Results for films with (001) faces (work function, density of states near the Fermi level and surface energy)

I calculated the work function, density of states near the Fermi level and surface energy of 9 films with (001) faces with r2SCAN, using VASP 6.6.1, and the values are collected in the table below.

<table>
<tr><th>crystal</th><th>crystal structure</th><th>film</th><th>work function (eV)</th><th>DOS within 0.2 eV of the Fermi level (states/eV per atom)</th><th>surface energy (J/m²)</th></tr>
<tr><td>ThN(001)</td><td>rock salt</td><td>7.7 Å</td><td>2.195</td><td>0.346</td><td>1.306</td></tr>
<tr><td>ZrTi4N5(001)</td><td>Immm</td><td>22.8 Å</td><td>2.853</td><td>0.439</td><td>2.859</td></tr>
<tr><td>Ti2VN3(001)</td><td>I4/mmm</td><td>12.5 Å</td><td>3.025</td><td>0.511</td><td>1.163</td></tr>
<tr><td>LaRhSi(001)</td><td>P2_13</td><td>6.3 Å</td><td>3.311</td><td>0.583</td><td>1.387</td></tr>
<tr><td>Al2CoNi(001)</td><td>P2_1</td><td>4.6 Å</td><td>4.239</td><td>0.758</td><td>2.107</td></tr>
<tr><td>V4Pd5(001)</td><td>I4/mmm</td><td>5.5 Å</td><td>4.421</td><td>1.124</td><td>2.004</td></tr>
<tr><td>Cu(001)</td><td>fcc</td><td>3.6 Å</td><td>4.656</td><td>0.324</td><td>1.721</td></tr>
<tr><td>Pd4Se(001)</td><td>P-42_1c</td><td>5.6 Å</td><td>5.006</td><td>0.787</td><td>1.090</td></tr>
<tr><td>HfCo4Ge6(001)</td><td>I-42m</td><td>12.8 Å</td><td>5.072</td><td>0.418</td><td>1.317</td></tr>
</table>

I looked for a trend between density of states near the Fermi level and work function, but the values look scattered. The density of states near the Fermi level ranges from 0.324 states/eV per atom for Cu(001) up to 1.124 states/eV per atom for V4Pd5(001). Split by whether they contain nitrogen, the crystals give mean densities of states near the Fermi level of 0.432 states/eV per atom (those 3) and 0.666 states/eV per atom (the rest).